### A table of maximum zone-centre phonon frequency without LO shift, minimum optical phonon frequency and density for crystals of space group I4mm

Take 13 crystals of space group I4mm. Their maximum zone-centre phonon frequency without LO shift, minimum optical phonon frequency and density were worked out with PBEsol in VASP, and that is what the table shows.

| crystal | max. phonon at Γ, no LO shift (cm⁻¹) | min. optical phonon at Γ (cm⁻¹) | density (g/cm³) |
|---|---|---|---|
| TiAlAg | 307.61 | 133.7 | 6.350 |
| Mg2SnSe2S | 261.87 | −33.0 | 4.527 |
| ZrTiNbN3 | 608.94 | 155.8 | 7.142 |
| TaSbO5 | 1007.00 | −149.7 | 4.890 |
| CaIrSi3 | 390.81 | 139.8 | 6.134 |
| YScGaN3 | 599.26 | −170.8 | 5.647 |
| TiWGe | 290.41 | 175.4 | 11.091 |
| Na2TlAgO2 | 534.74 | 39.5 | 6.243 |
| HfTaNbC3 | 648.18 | 143.2 | 11.912 |
| HfTiAg | 248.36 | 111.2 | 10.166 |
| Na2InAgO2 | 533.60 | 34.5 | 4.928 |
| Cd2SnSe2S | 216.15 | 21.2 | 6.466 |
| Ca4BiAs | 228.88 | 70.1 | 4.192 |

The density and the minimum optical phonon frequency go the same way on the whole, in that the higher the one, the higher the other, as a rule rather than without fail. The tendency does not hold for every pair. YScGaN3 has the higher density (5.647 g/cm³ against 4.192 g/cm³ for Ca4BiAs), yet its minimum optical phonon frequency of −170.8 cm⁻¹ is lower than that of Ca4BiAs, at 70.1 cm⁻¹. The density of TaSbO5 is 4.890 g/cm³ and that of Na2InAgO2 is 4.928 g/cm³, about the same. Their minimum optical phonon frequencies, though, come out quite different: −149.7 cm⁻¹ and 34.5 cm⁻¹. Of all the crystals here, the density is highest for HfTaNbC3 (11.912 g/cm³) and lowest for Ca4BiAs (4.192 g/cm³). The mean density is 8.687 g/cm³ for the 4 crystals that contain titanium and 6.104 g/cm³ for all the rest. If you see a minus sign in front of a phonon frequency here, read it as an imaginary frequency. That means the structure, as it stands, is not stable.